Listed here are 9 crystals of space group Pm with their volume per atom and band gap. These are calculated values, obtained with LDA in CP2K 2026.2, not measurements. The mean atomic mass listed here follows from the formula alone and is not an output of the calculations.

| crystal | volume per atom (Å³) | band gap (eV) | mean atomic mass (u) |
|---|---|---|---|
| Ge2Sb4Te5S3 | 26.80 | 0.0 | 97.61 |
| Y2GaAsN4 | 14.71 | 0.7 | 47.31 |
| ScAlB2N4 | 8.31 | 1.9 | 18.70 |
| InCuAgSn | 18.83 | 0.0 | 101.24 |
| Sc2GaInN4 | 13.40 | 1.7 | 41.31 |
| ZrSnSe2S2 | 23.29 | 0.0 | 72.00 |
| AlGa4In3P8 | 21.61 | 0.8 | 56.13 |
| In8Se7S | 27.81 | 0.3 | 93.96 |
| Sb4Te2Se3S | 27.04 | 0.2 | 101.12 |

- Averaged over the 3 crystals that contain nitrogen, the band gap is 1.4 eV, compared with 0.2 eV for the rest.
- The band gap and the mean atomic mass tend to run in opposite directions here. Where the band gap is larger, the mean atomic mass is mostly lower.
- One exception is Sb4Te2Se3S. Its band gap is larger than that of ZrSnSe2S2 (0.2 eV against 0.0 eV), yet its mean atomic mass is higher (101.12 u against 72.00 u).